**Table of effective electron mass, effective hole mass and band gap for crystals with the half-Heusler structure**

Below are the effective electron mass, effective hole mass and band gap of 8 crystals with the half-Heusler structure. The calculations used PBEsol as implemented in FLEUR MaX-R8.1. Structure relaxation was done separately, with PBE, before these runs.

\begin{tabular}{lrrr}
\hline
crystal & electron mass (mₑ) & hole mass (mₑ) & band gap (eV) \\
\hline
ZrCoP & 2.6 & 1.223 & 1.3 \\
ZrCoAs & 2.4 & 1.214 & 1.2 \\
HgHF & 0.2 & 0.786 & 0.6 \\
HfNiSi & 0.6 & 0.701 & 0.7 \\
ZrSO & 0.5 & 0.569 & 1.1 \\
HfPtSi & 1.0 & 0.421 & 1.3 \\
ZrPtGe & 1.1 & 0.373 & 1.2 \\
HfPtGe & 0.3 & 0.299 & 1.1 \\
\hline
\end{tabular}

The band gap and the effective electron mass tend to rise together: a larger band gap usually comes with a larger effective electron mass. HfPtSi and ZrCoAs go against this tendency. HfPtSi has the larger band gap (1.3 eV against 1.2 eV), yet its effective electron mass is smaller: 1.0 mₑ against 2.4 mₑ. For the 4 entries that contain zirconium, the mean band gap comes to 1.2 eV. The other entries average 0.9 eV.